## Crystals of four elements compared by volume per atom, density and minimum direct gap

For 8 crystals of four elements we tabulate the volume per atom, density and minimum direct gap. These are computed results, obtained with PBE+D3(BJ) using Quantum ESPRESSO 7.5. The column of mean atomic masses needs no calculation, since it comes straight from the formula.

```
crystal	volume per atom (Å³)	density (g/cm³)	mean atomic mass (u)	minimum direct gap (eV)
NaGaH4O4 (P2/m)	8.913	2.99	16	3.09
Mg4SiSnO8 (F-43m)	10.489	4.21	27	3.22
RbNaI2O8 (R3m)	29.239	2.32	41	2.43
Li2CuBr2Cl (P3m1)	18.204	4.15	45	2.22
LuAl2BiO6 (Fm-3m)	10.189	8.70	53	2.56
InCuP2Se6 (P-31c)	22.644	5.24	71	0.16
GaIn3Te2Se2 (P3m1)	30.926	5.55	103	0.17
MgHgTeSe (R3m)	30.526	5.87	108	0.26
```

There is a tendency, rather than a strict rule, for a higher mean atomic mass to accompany a larger volume per atom. Compare LuAl2BiO6 with RbNaI2O8. The mean atomic mass is 53 u for LuAl2BiO6 and 41 u for RbNaI2O8, so LuAl2BiO6 has the higher mean atomic mass, but its volume per atom is smaller: 10.189 Å³ against 29.239 Å³. Of the crystals listed, GaIn3Te2Se2 has the largest volume per atom (30.926 Å³) and NaGaH4O4 the smallest (8.913 Å³). Averaged over the 3 crystals that contain selenium, the volume per atom is 28.032 Å³. For the remaining crystals it is 15.407 Å³.

These results do not tell us which of the crystals can be made. Some of them exist only on paper.